**Calculation record: volume per atom and density of crystals that contain oxygen**

For 7 crystals that contain oxygen, the volume per atom and density were calculated with r2SCAN, using VASP 6.6.1, and are listed below. The calculations do not determine the mean atomic mass, which the formula gives.

```
crystal           mean atomic mass (u)  volume per atom (Å³)  density (g/cm³)
MgO (P6_3mc)                        20                  11.8             2.84
TiO (CsCl type)                     32                   9.1             5.84
CuO (Cc)                            40                  10.2             6.49
CdO2 (CdI2 type)                    48                  12.0             6.66
SnO2 (CdI2 type)                    50                  13.8             6.05
ZrO (P4/mmm)                        54                  14.9             5.96
Cd2O (P4_2/nmc)                     80                  17.9             7.44
```

In most cases, a higher density goes with a higher mean atomic mass. Compared with ZrO, CuO has a higher density (6.49 g/cm³ against 5.96 g/cm³) but a mean atomic mass that is lower (40 u against 54 u). This pair runs against the tendency. The comparison of ZrO and CuO is decided by volume per atom. The atoms of ZrO take up 14.9 Å³ each, those of CuO 10.2 Å³. Dividing the mean atomic mass by these volumes gives ZrO the lower density, although its atoms are heavier.